Calculated values of the elastic constant C44, volume per atom and estimated Vickers hardness are reported here for 7 crystals of space group P-43m. All calculations used SevenNet-l3i5 as implemented in SevenNet 0.13.0.

```
crystal  C44 (GPa)  volume per atom (Å³)  estimated Vickers hardness (GPa)
SiSn3C4     113.71                14.714                                12
GaAl3N4     159.93                10.893                                16
B4P3N       161.85                10.176                                19
In4P3N       34.29                23.051                                 4
GaIn3N4      84.00                14.933                                 9
Ga4P3N       42.76                18.136                                 5
Al4P3N       48.30                17.707                                 5
```

In this table, elastic constant C44 and volume per atom place the crystals in strictly opposite orders. A mean elastic constant C44 of 71.80 GPa is found for the 4 entries that contain phosphorus, as against 119.21 GPa for the others. Of all entries, the elastic constant C44 is highest for B4P3N, at 161.85 GPa, and lowest for In4P3N, at 34.29 GPa.